Crystals that contain lanthanum: computed Debye temperature and Young's modulus

We calculated Debye temperature and Young's modulus for 10 crystals that contain lanthanum with PET-OMat-S in UPET, and the results are collected in the table below.

```json
[
  {"crystal": "LaCeCu4 (F-43m)", "elastic Debye temperature (K)": 185.96, "Young's modulus (GPa)": 47.95},
  {"crystal": "La6In2CN (Fm-3m)", "elastic Debye temperature (K)": 270.99, "Young's modulus (GPa)": 98.32},
  {"crystal": "LaMnRuSi2 (I-4m2)", "elastic Debye temperature (K)": 410.54, "Young's modulus (GPa)": 172.67},
  {"crystal": "LaCdGe (P-6m2)", "elastic Debye temperature (K)": 257.13, "Young's modulus (GPa)": 90.53},
  {"crystal": "LaGa5Ir (P4/mmm)", "elastic Debye temperature (K)": 308.42, "Young's modulus (GPa)": 128.12},
  {"crystal": "La3Al (Cu3Au type)", "elastic Debye temperature (K)": 184.90, "Young's modulus (GPa)": 46.74},
  {"crystal": "LaZn (CsCl type)", "elastic Debye temperature (K)": 186.10, "Young's modulus (GPa)": 46.79},
  {"crystal": "LaNi2PbS6 (Fm-3m)", "elastic Debye temperature (K)": 182.03, "Young's modulus (GPa)": 33.85},
  {"crystal": "La3InC (Pm-3m)", "elastic Debye temperature (K)": 254.78, "Young's modulus (GPa)": 86.42},
  {"crystal": "La2MnFeO6 (Fm-3m)", "elastic Debye temperature (K)": 411.15, "Young's modulus (GPa)": 138.94}
]
```

LaMnRuSi2 comes out on top for Young's modulus with 172.67 GPa, while LaNi2PbS6 sits at the bottom with 33.85 GPa. In most cases a higher Debye temperature goes along with a higher Young's modulus. LaZn goes against this: its Debye temperature is higher than that of LaCeCu4 (186.10 K against 185.96 K), yet its Young's modulus is lower (46.79 GPa against 47.95 GPa).